**Crystals of space group P-6m2: Debye temperature, elastic constant C11 and minimum optical phonon frequency**

Here are Debye temperature, elastic constant C11 and minimum optical phonon frequency for 12 crystals of space group P-6m2. Every value was calculated with PBEsol, using Quantum ESPRESSO.

\begin{tabular}{lrrr}
\hline
crystal & elastic Debye temperature (K) & C11 (GPa) & min. optical phonon at Γ (cm⁻¹) \\
\hline
Cs3BrCl2 & 119.54 & 17.8 & 33.83 \\
CsSr2AsI2 & 164.76 & 37.3 & 39.62 \\
BaLiAs & 255.57 & 77.8 & 78.25 \\
SiSn & 315.95 & 119.1 & 42.50 \\
Al3Rh & 346.14 & 171.3 & 103.81 \\
Al3Ag & 357.52 & 143.0 & 83.29 \\
ScCu2IN2 & 361.32 & 194.6 & 39.34 \\
NiRh3 & 425.69 & 447.5 & 101.60 \\
SiGe & 449.55 & 167.3 & 65.61 \\
NiRu3 & 526.44 & 562.8 & 131.52 \\
Ta2VN3 & 685.76 & 656.3 & 133.39 \\
TaV2N3 & 810.33 & 651.0 & 179.05 \\
\hline
\end{tabular}

Mostly, the crystals with a higher minimum optical phonon frequency also show a higher elastic constant C11. Against the tendency, BaLiAs and ScCu2IN2 stand the other way round in elastic constant C11: BaLiAs has the higher minimum optical phonon frequency (78.25 cm⁻¹ vs. 39.34 cm⁻¹), but an elastic constant C11 of 77.8 GPa, which is lower than 194.6 GPa.

Mean minimum optical phonon frequency: 117.26 cm⁻¹ for the 3 crystals that contain nitrogen, 75.56 cm⁻¹ for all the others. The highest minimum optical phonon frequency in the table belongs to TaV2N3 at 179.05 cm⁻¹, and the lowest to Cs3BrCl2 at 33.83 cm⁻¹.